## Volume per atom, formation energy and net spin moment per atom across a set of crystals that contain chlorine

We have now calculated the volume per atom, formation energy and net spin moment per atom for 9 crystals that contain chlorine, using r2SCAN+D3(BJ) in VASP, and the results are collected in the table.

```
crystal    structure  volume per atom (Å³)  formation energy (eV/atom)  net moment per atom (μB)
Sr2FeClO3     P4/nmm                 15.68                     -2.6677                     0.697
Ca2FeClO3     P4/nmm                 14.16                     -2.6384                     0.678
VClO            Pmmn                 16.30                     -2.2236                     0.667
MnH4Cl2O2       C2/m                 12.45                     -1.2941                     0.556
Cd2FeClO3     P4/nmm                 13.76                     -1.2697                     0.678
VI2Cl2          Cmmm                 28.84                     -1.0943                     0.200
MnH4SCl2O         C2                 14.64                     -0.9588                     0.556
CuCl2           C2/m                 21.15                     -0.7480                     0.333
MnH4S2Cl2       C2/m                 16.39                     -0.6579                     0.556
```

- Where the net spin moment per atom is larger, the formation energy is usually lower.
- MnH4S2Cl2 and VI2Cl2 go against this. The net spin moment per atom of MnH4S2Cl2 is larger (0.556 μB versus 0.200 μB), but its formation energy, -0.6579 eV/atom, is higher than the -1.0943 eV/atom of VI2Cl2.
- The net spin moment per atom is largest for Sr2FeClO3 and smallest for VI2Cl2, with values of 0.697 μB and 0.200 μB.